## The defect formation energy and maximum shift of a host atom of point defects in crystals that contain antimony as calculated

The defect formation energy and maximum shift of a host atom shown in the table for 13 point defects in crystals that contain antimony are not measured but computed, using rev-vdW-DF2 as implemented in VASP 6.6.1.

```
crystal,crystal structure,defect,defect formation energy (eV),max. shift of a host atom (Å)
BSbN2,P-3m1,"B vacancy, cell of 31 atoms",5.494,0.395
Sb2Te2Se,P-1,"Sb vacancy (next to 2 Se and 4 Te), cell of 29 atoms",1.529,0.242
GeSb2Te3S,R3m,"Ge vacancy, cell of 27 atoms",1.261,0.197
GeBiSbTe4,R3m,"Sb interstitial, cell of 29 atoms",2.368,0.965
BiSbTe2Se,P2/m,"Sb vacancy, cell of 29 atoms",2.235,0.212
GeSb2S4,R3m,"Sb interstitial, cell of 29 atoms",2.079,1.101
ScGe2SbTe5,P3m1,"Sb-on-Ge antisite (site 2 of 2), cell of 36 atoms",0.705,0.154
GeSb4Te7,P-3m1,"Sb-on-Te antisite (site 2 of 4), cell of 36 atoms",0.454,0.129
GeBiSbSe4,–,"Bi-on-Sb antisite, sheet, cell of 28 atoms",-0.275,0.078
Sb2TeSe2,R3m,"Sb vacancy (next to 3 Se and 3 Te), cell of 34 atoms",1.916,0.123
Ge2Sb2Te5,P-3m1,"Ge vacancy, cell of 35 atoms",0.455,0.308
SbS,P-3m1,"S-on-Sb antisite (site 3 of 3), cell of 36 atoms",-0.869,0.098
Bi2Sb2Te3S3,R3m,"Bi vacancy (next to 6 S), cell of 29 atoms",2.572,0.892
```

Of all the crystals in the table, the B vacancy in BSbN2 has the highest defect formation energy, at 5.494 eV, whereas the S-on-Sb antisite in SbS has the lowest defect formation energy, at -0.869 eV. On the whole, the maximum shift of a host atom and the defect formation energy rise together: where the maximum shift of a host atom is larger, the defect formation energy is mostly higher too, with some exceptions. The Ge vacancy in Ge2Sb2Te5 and the Sb vacancy in Sb2TeSe2 run against this tendency. The Ge vacancy in Ge2Sb2Te5 has the larger maximum shift of a host atom (0.308 Å against 0.123 Å), while its defect formation energy of 0.455 eV is lower than the 1.916 eV of the Sb vacancy in Sb2TeSe2. The defect energies refer to neutral defects, with atoms exchanged with the pure elements.